Crystals that contain oxygen compared by effective hole mass and band gap

The table lists the effective hole mass and band gap of 13 crystals that contain oxygen, calculated with r2SCAN+rVV10 in VASP 6.6.1. Before these calculations, the structures were relaxed using PBEsol.

```
crystal       structure  hole mass (mₑ)  band gap (eV)
BaHfBi2O6           R32           0.498            0.9
GeTeO4             Cmmm           0.565            0.7
NaScTi2O6        P4/mmm           1.167            1.9
CaTi2SnO6          Pmm2           1.216            2.1
Li2La2Ti3O10     I4/mmm           1.435            2.5
GeSn3O8            Cmmm           1.467            1.5
AlGaBi2O6            R3           1.628            3.4
Zn2GeO3              Cm           1.669            1.7
HfSnO4           I4_1md           1.719            2.9
Lu3TaO7          C222_1           1.771            3.7
ZrO2             Pca2_1           1.998            4.4
AuAsP2O7             C2           2.134            2.4
AlInO3              R3c           2.780            3.1
```

At the extremes of effective hole mass stand AlInO3 with 2.780 mₑ and BaHfBi2O6 with 0.498 mₑ. Crystals with a larger effective hole mass mostly have a larger band gap as well. AuAsP2O7 goes against this: its effective hole mass is larger than that of AlGaBi2O6 (2.134 mₑ against 1.628 mₑ), yet its band gap is smaller (2.4 eV against 3.4 eV).